### Table of maximum shift of a host atom, defect formation energy and maximum atomic spin moment for point defects in crystals that contain nitrogen

The maximum shift of a host atom, defect formation energy and maximum atomic spin moment of 10 point defects in crystals that contain nitrogen are collected here. Each value is the result of a calculation with PBEsol in the unnamed plane-wave code.

```
crystal,crystal structure,defect,max. shift of a host atom (Å),defect formation energy (eV),max. spin moment of an atom (μB)
ZrCr2N3,I4/mmm,"C interstitial, cell of 25 atoms",0.7,2.70,1.99
AlBN2,Pmc2_1,"H interstitial, cell of 65 atoms",0.7,3.11,0.13
ScAl3Ga2N6,Cm,"N vacancy (site 3 of 6), cell of 35 atoms",0.2,5.01,0.12
Ta3NbN4O4,Cm,"Ta interstitial, cell of 37 atoms",0.4,1.00,0.13
Si3Ge3N8,Cc,"N-on-Si antisite (site 1 of 3), cell of 28 atoms",0.6,8.88,0.21
ScAl2GaN4,Pm,"N vacancy (next to 1 Al, 2 Ga and 1 Sc), cell of 31 atoms",0.1,3.45,0.08
Mg3ZnSi4N8,P1,"N vacancy (site 4 of 8), cell of 31 atoms",0.1,5.45,0.06
AlN,–,"N vacancy, sheet, cell of 31 atoms",0.1,4.94,0.01
Mg4Si2GeSnN8,P1,"Mg vacancy (site 2 of 4), cell of 31 atoms",0.2,6.72,0.31
ScAl2N3,P6_3mc,"Sc interstitial, cell of 49 atoms",1.1,5.38,0.18
```

At one end of the maximum atomic spin moment column stands the C interstitial in ZrCr2N3 with 1.99 μB. At the other end stands the N vacancy in AlN with 0.01 μB. The maximum atomic spin moment mostly follows the maximum shift of a host atom. A larger maximum shift of a host atom usually comes with a larger maximum atomic spin moment. Not every crystal fits. The H interstitial in AlBN2 has the larger maximum shift of a host atom (0.7 Å, against 0.2 Å for the Mg vacancy in Mg4Si2GeSnN8) but the smaller maximum atomic spin moment (0.13 μB, against 0.31 μB).